This entry holds the band gaps of 9 crystals of space group P3m1, as calculated with HSE06+D3(BJ)-ATM in the unnamed code. Before these calculations, all structures were relaxed with PBEsol. The mean atomic mass is fixed by the formula and is not an output of the calculations.

```
crystal     band gap (eV)  mean atomic mass (u)
MgSiN2              2.886                 20.10
Cd5HgSe6            1.107                103.04
AlIn5N6             1.044                 57.09
MgZn2Cd3O6          1.834                 49.02
AlB5N6              4.533                 13.76
Cd6TeSeS4           0.536                 84.11
Cu6TeSeS4           0.000                 59.67
Mg4Si3SnN8          2.125                 25.77
Cd5HgTe6            1.167                127.35
```

The band gap is largest for AlB5N6, with 4.533 eV, and smallest for Cu6TeSeS4, with 0.000 eV. On the whole, the mean atomic mass falls as the band gap rises: where the band gap is larger, the mean atomic mass is mostly lower. Compare Cd5HgTe6 and Cu6TeSeS4: band gap 1.167 eV and 0.000 eV, mean atomic mass 127.35 u and 59.67 u. Here the crystal with the larger band gap has the higher mean atomic mass, against the trend. Taking the 4 crystals that contain nitrogen separately, their mean band gap comes to 2.647 eV, while the others average 0.929 eV.